## Heat capacity at 300 K, longitudinal speed of sound and lattice thermal conductivity at 300 K of crystals of space group P-43m

Consider the 11 crystals of space group P-43m in the table below, whose heat capacity at 300 K, longitudinal speed of sound and lattice thermal conductivity at 300 K have been obtained from PBEsol calculations run in VASP.

```
crystal,isobaric heat capacity at 300 K (J/(K·mol of atoms)),longitudinal speed of sound (km/s),lattice thermal conductivity at 300 K (W/(m K))
Si3C5,12.7,12.9,232.71
NaLi7Se4,22.8,4.7,4.42
NbCu3Se4,23.7,3.6,6.08
Al3InAs4,22.6,5.2,23.99
AlB3N4,11.0,13.6,141.39
Al3BAs4,21.4,6.1,61.44
Zn3HgS4,22.9,4.6,5.56
Ga3InSb4,24.0,3.9,14.42
SiC7,9.3,15.4,285.57
Al3BN4,14.3,11.3,105.38
In4AsP3,23.0,4.6,38.80
```

The longitudinal speed of sound and the heat capacity at 300 K tend to move in opposite directions: where the longitudinal speed of sound is higher, the heat capacity at 300 K is usually lower. A case that runs against it is Ga3InSb4, whose longitudinal speed of sound of 3.9 km/s exceeds the 3.6 km/s of NbCu3Se4, while its heat capacity at 300 K of 24.0 J/(K·mol of atoms) is higher than the value for NbCu3Se4, 23.7 J/(K·mol of atoms). Averaging the longitudinal speed of sound over the 3 crystals that contain indium gives 4.6 km/s, compared with 9.0 km/s for the rest.